## Crystals that contain zirconium compared by formation energy and Debye temperature

The table lists the formation energy and Debye temperature of 9 crystals that contain zirconium, all calculated with MACE-MPA-0 in MACE.

```
crystal,formation energy (eV/atom),elastic Debye temperature (K)
ZrWSi2 (Pmc2_1),-0.372,340.14
Ba3Zr2HfO9 (Cmmm),-3.429,487.74
Zr2Hf4NbN7 (C2/m),-1.699,494.11
Ba3Zr2TiO9 (P4/mmm),-3.314,526.09
ZrV2N3 (C2/m),-1.236,563.46
ZrHfTiN3 (I4mm),-1.745,568.97
ZrHfTi2N4 (Cm),-1.745,598.03
ZrGeO4 (Cmmm),-2.559,617.00
ZrNb5C6 (C2/m),-0.616,714.40
```

We find the highest formation energy for ZrWSi2, at -0.372 eV/atom, and the lowest formation energy for Ba3Zr2HfO9, at -3.429 eV/atom. The Debye temperature does not follow the formation energy in any clear way across these crystals. On average, the formation energy is -3.101 eV/atom for the 3 crystals that contain oxygen and -1.236 eV/atom for the others.